Below are calculated values for 10 point defects in crystals that contain oxygen. The table gives the distance to the site's neighbours, maximum atomic spin moment, maximum gap near the Fermi level and change in volume per atom, computed with PBEsol in Quantum ESPRESSO 7.5.

| crystal | crystal structure | defect | mean distance to neighbours (Å) | max. spin moment of an atom (μB) | max. gap near the Fermi level (eV) | change in volume (%) |
|---|---|---|---|---|---|---|
| TiNiO3 | R-3 | 12.5% Fe | 2.0437 | 3.525 | 0.7 | 0.50 |
| BaTi2PbO6 | Pmm2 | 16.7% N | 2.0298 | 0.600 | 0.9 | 1.86 |
| Li2Ti6O13 | C2/m | 7.69% N | 2.0632 | 0.517 | 2.1 | 0.83 |
| ZrO2 | P2_1/c | P-doped, cell of 24 atoms | 2.5293 | 0.357 | 1.4 | 1.83 |
| BaSrTi2O6 | I4mm | P-doped, cell of 40 atoms | 2.2939 | 0.325 | 0.5 | 4.20 |
| Ga3PO7 | R3m | N-doped, cell of 33 atoms | 1.6383 | 0.323 | 2.9 | 0.68 |
| HfTi3O8 | P2 | 6.25% F | 2.1356 | 0.238 | 2.8 | 1.21 |
| GeO2 | P3_221 | 11.1% Bi | 2.1132 | 0.188 | 1.9 | 5.33 |
| TiO2 | P3_121 | Cl-doped, cell of 27 atoms | 2.3612 | 0.181 | 3.4 | 2.23 |
| Mg2SiO4 | P-3m1 | 12.5% Na | 2.2405 | 0.117 | 4.5 | 2.04 |

As a tendency, the maximum atomic spin moment is smaller in crystals whose maximum gap near the Fermi level is larger. BaTi2PbO6 with 16.7% N and P-doped BaSrTi2O6 break the tendency. With 0.9 eV, BaTi2PbO6 with 16.7% N has a larger maximum gap near the Fermi level than P-doped BaSrTi2O6, which has 0.5 eV. Yet the maximum atomic spin moment of BaTi2PbO6 with 16.7% N, 0.600 μB, is larger than that of P-doped BaSrTi2O6, 0.325 μB. N-doped Ga3PO7 and GeO2 with 11.1% Bi form one more exception. The maximum gap near the Fermi level is larger for N-doped Ga3PO7 (2.9 eV) than for GeO2 with 11.1% Bi (1.9 eV). The maximum atomic spin moment, however, is larger for N-doped Ga3PO7. It is 0.323 μB, compared with 0.188 μB for GeO2 with 11.1% Bi.